### Results for films that contain aluminium (minimum direct gap, electron affinity and ionisation energy)

The table lists 8 films that contain aluminium with their minimum direct gap, electron affinity and ionisation energy. Every value comes from my PBE0@PBE calculations in GPAW. I should mention that the geometries were relaxed beforehand with LDA.

| crystal | crystal structure | film | minimum direct gap (eV) | electron affinity (eV) | ionisation energy (eV) |
|---|---|---|---|---|---|
| Al3Sb2As(010) | Imm2 | 6.3 Å | 1.52 | 4.54 | 5.82 |
| Al3GaSbAs3(010) | Cm | 10.2 Å | 2.20 | 3.94 | 5.78 |
| AlGaSbAs(11-20) | R3m | 8.3 Å | 2.35 | 3.54 | 5.53 |
| InAlN2(11-20) | P3m1 | 9.8 Å | 2.80 | 3.60 | 6.40 |
| Ga3AlAs4(010) | Cm | 7.9 Å | 2.99 | 3.26 | 5.98 |
| Al2InAs3(100) | I-4m2 | 4.1 Å | 3.23 | 3.12 | 6.09 |
| NaAlSeS(11-20) | R3m | 9.0 Å | 3.64 | 2.19 | 5.83 |
| AlGaO3(100) | C2/m | 11.5 Å | 5.91 | 2.57 | 8.48 |

AlGaO3(100) comes out on top in ionisation energy at 8.48 eV, while AlGaSbAs(11-20) sits at the bottom with 5.53 eV. There is a loose tendency for crystals with a higher ionisation energy to have a larger minimum direct gap too.

One case that goes against this is InAlN2(11-20) and NaAlSeS(11-20): InAlN2(11-20) has the higher ionisation energy of the two (6.40 eV against 5.83 eV), yet its minimum direct gap of 2.80 eV is smaller than the 3.64 eV of NaAlSeS(11-20). I see this again for Al3Sb2As(010) against AlGaSbAs(11-20). The values of 5.82 eV and 5.53 eV make Al3Sb2As(010) the one with the higher ionisation energy, whereas its minimum direct gap, at 1.52 eV, is smaller than the value for AlGaSbAs(11-20), 2.35 eV. The 5 crystals that contain arsenic have a mean ionisation energy of 5.84 eV. For the others it is 6.90 eV.